The table below gives formation energy, minimum direct gap and mean nearest-neighbour distance for 11 crystals of space group P-1, calculated with PBE using Quantum ESPRESSO 7.5.

```
crystal     formation energy (eV/atom)  minimum direct gap (eV)  mean nearest-neighbour distance (Å)
MnP4                           −0.4000                    0.550                                2.217
RuP4                           −0.4761                    1.329                                2.225
Hg2B2O5                        −1.4537                    2.784                                1.515
Sc8AlInN10                     −1.5773                    1.117                                2.200
YSc8InN10                      −1.6518                    0.945                                2.225
ZnCdPt2F12                     −1.6980                    1.994                                1.990
Cd2B2O5                        −1.8465                    2.463                                1.567
Pb2B2O5                        −1.8960                    2.912                                1.607
Li2BiAsF12                     −2.2372                    2.775                                1.920
Li2BiSbF12                     −2.3271                    2.898                                1.990
Al2SiO5                        −2.9004                    5.488                                1.734
```

The minimum direct gap and the mean nearest-neighbour distance mostly move in opposite directions: a larger minimum direct gap usually comes with a smaller mean nearest-neighbour distance. Li2BiSbF12 and Cd2B2O5 are an example where the tendency fails: the minimum direct gap of Li2BiSbF12 is larger (2.898 eV against 2.463 eV), and still its mean nearest-neighbour distance, 1.990 Å, is larger than the 1.567 Å found for Cd2B2O5. Pb2B2O5 and Li2BiSbF12 have nearly the same minimum direct gap (2.912 eV and 2.898 eV) but clearly different mean nearest-neighbour distances: 1.607 Å and 1.990 Å.

Whether all of these crystals can be made is not something these calculations show. A few of them exist only on paper.